Listed below are 7 point defects in crystals that contain scandium together with their change in volume per atom and distance to the site's neighbours, as calculated in GPAW at the PBEsol level.

```
crystal     crystal structure                                            defect  change in volume (%)  mean distance to neighbours (Å)
Mg16ScAl12              I-43m                        Sn-doped, cell of 29 atoms                   0.8                             3.27
LiScTe4                P2_1/c                        Sb-doped, cell of 24 atoms                   0.0                             2.90
ScGaSb2                  R-3m                                            25% Zn                  -0.9                             2.82
Y3Sc4N7                  C2/m                                           14.3% O                  -0.9                             2.35
ScIn3N4                 Pm-3m                                             25% C                   2.0                             2.32
YSc2N3                   Fmmm  10% Zr, −2.25% biaxial strain in the (110) plane                   0.0                             2.24
NaScO2                   R-3m                        Mg-doped, cell of 28 atoms                  -0.6                             2.15
```

Knowing the change in volume per atom of a crystal here tells us little about its distance to the site's neighbours.